# Table of calculated minimum direct gap, volume per atom and effective electron mass: crystals that contain lanthanum

We calculate the minimum direct gap, volume per atom and effective electron mass of 9 crystals that contain lanthanum with LDA, using the unnamed code, and collect the values in the table below.

```
crystal             minimum direct gap (eV)  volume per atom (Å³)  electron mass (mₑ)
La3ScO6 (Cm)                          3.602                  14.7               2.537
La2YScO6 (Cm)                         3.478                  13.6               1.578
LaScNb2O8 (C2)                        3.386                  11.8               1.353
LaLuNb2O8 (C2)                        3.666                  12.2               1.352
La3YO6 (Cm)                           3.898                  14.9               1.211
LaNb2AlO8 (C2)                        3.188                  12.4               0.992
LaHfAlPbO6 (F-43m)                    3.196                  11.9               0.669
LaAlSnPbO6 (F-43m)                    3.405                  11.7               0.667
LaAl2BiO6 (P4/mmm)                    3.335                  10.4               0.416
```

LaAl2BiO6 marks the lower end of the volume per atom values with 10.4 Å³, and La3YO6 the upper end with 14.9 Å³. Crystals with a larger effective electron mass mostly have a larger volume per atom as well. Counter to this tendency, the volume per atom of LaScNb2O8 (11.8 Å³) is smaller than that of LaNb2AlO8 (12.4 Å³), even though the effective electron mass of LaScNb2O8 is larger (1.353 mₑ vs 0.992 mₑ). The densities from LDA tend to be slightly high because the method usually gives slightly smaller volumes than measured.